Calculated net spin moment per atom, degree of spin polarisation near the Fermi level and formation energy of crystals that contain manganese

For 13 crystals that contain manganese, the following table gives the net spin moment per atom, degree of spin polarisation near the Fermi level and formation energy as calculated with LDA in SIESTA.

```
crystal      structure  net moment per atom (μB)  degree of spin polarisation (%)  formation energy (eV/atom)
MnAu         CsCl type                     1.959                               54                      0.2194
RbMn2AsSe        I-4m2                     1.600                               43                      0.1297
MnSi       zinc blende                     1.077                               39                      0.9699
Mn6GaSnC2       P4/mmm                     0.672                               38                     -0.1009
MnZnS2          P4/mmm                     1.020                               29                     -0.5652
MnCu2SnS4        I-42m                     0.552                               21                     -0.4742
MnGaSe2Br         P2/m                     0.904                               18                     -0.2887
Mn2AlCu           Pmmm                     1.099                               15                      0.0832
Mn2FeNi         P4/mmm                     1.675                               15                      0.1647
MnSi             P2_13                     0.364                               14                     -0.5734
MnFePdPt          Pmm2                     1.686                               12                     -0.0292
Mn2FeNi3          Cmmm                     0.603                                9                      0.0225
VMnZn6          P4/mmm                     0.187                                4                     -0.0540
```

- The table shows a general tendency for the net spin moment per atom to increase along with the formation energy, although not in every case.
- Compared with MnFePdPt, MnSi (zinc blende) has a higher formation energy, 0.9699 eV/atom against -0.0292 eV/atom, but a net spin moment per atom that is smaller, 1.077 μB against 1.686 μB.
- MnSi (zinc blende) has the highest formation energy in the table, 0.9699 eV/atom, and MnSi (P2_13) has the lowest, -0.5734 eV/atom.